Here we collect the formation energy, volume per atom, effective electron mass and minimum direct gap of 12 crystals that contain gallium. Every value was calculated with r2SCAN+rVV10, using the unnamed code.

```
crystal    structure  formation energy (eV/atom)  volume per atom (Å³)  electron mass (mₑ)  minimum direct gap (eV)
TaGaO4          P2/c                       -2.75                 10.52                0.92                      4.3
ScAlGa2O6      P-6m2                       -2.68                 10.48                0.30                      3.3
AlGaCu2O4      P-3m1                       -1.93                 10.30                0.57                      2.7
Sc4GaN5         C2/m                       -1.83                 10.95                0.33                      1.6
Y2ScGaN4         R3m                       -1.56                 12.40                0.33                      1.8
Y3GaInN5         R3m                       -1.23                 13.05                0.46                      1.9
AlGa5N6           R3                       -0.87                 11.14                0.21                      2.8
YGaP2           P3m1                       -0.72                 25.46                0.12                      1.4
GaInSe2       P6_3mc                       -0.64                 26.97                0.12                      0.9
AlGa5As6          R3                       -0.46                 22.54                0.09                      1.1
Ga4SbAsP2      I-42m                       -0.37                 22.59                0.11                      1.0
GaB2PN2         Amm2                       -0.31                 13.05                0.39                      1.3
```

No crystal here goes above the effective electron mass of TaGaO4, which is 0.92 mₑ, or below that of AlGa5As6, which is 0.09 mₑ. The volume per atom and the effective electron mass mostly pull in opposite directions here: a larger volume per atom usually comes with a smaller effective electron mass. Y3GaInN5 goes against this: its volume per atom is larger than that of ScAlGa2O6 (13.05 Å³ against 10.48 Å³), yet its effective electron mass is larger (0.46 mₑ against 0.30 mₑ). The volume per atom of TaGaO4, 10.52 Å³, is very close to that of ScAlGa2O6, 10.48 Å³. Their effective electron mass is not: 0.92 mₑ for TaGaO4 and 0.30 mₑ for ScAlGa2O6.